Bromine-doped crystals: substitution energy and maximum gap near the Fermi level

We ran r2SCAN calculations in the unnamed plane-wave code for 8 bromine-doped crystals. The table shows the resulting substitution energy and maximum gap near the Fermi level.

```
crystal,crystal structure,defect,substitution energy (eV),max. gap near the Fermi level (eV)
Cu3AsS4,Pmn2_1,"Br-doped, cell of 32 atoms",0.25,1.1
In2S3,R-3c,"Br-doped, cell of 30 atoms",0.44,0.8
Mg2Cd3Te3Se2,Cm,"Br-doped, cell of 30 atoms",0.64,1.5
Cd4Te3S,Pmm2,"Br-doped, cell of 32 atoms",0.76,0.9
Cd8Se3S5,P3m1,"Br-doped, cell of 48 atoms",0.80,1.0
ZnSnP2,I-42d,"Br-doped, cell of 32 atoms",1.31,0.4
Ga2S3,Cc,"Br-doped, cell of 30 atoms",1.34,1.7
GaP,zinc blende,"Br-doped, cell of 32 atoms",2.78,1.4
```

The substitution energy is highest for Br-doped GaP, with 2.78 eV, and lowest for Br-doped Cu3AsS4, with 0.25 eV. There is no clear trend between substitution energy and maximum gap near the Fermi level among these crystals. Of the crystals, 5 contain sulfur. Their mean substitution energy is 0.72 eV, against 1.58 eV for the others. The defects are neutral. Their energies are for atoms exchanged with the pure elements.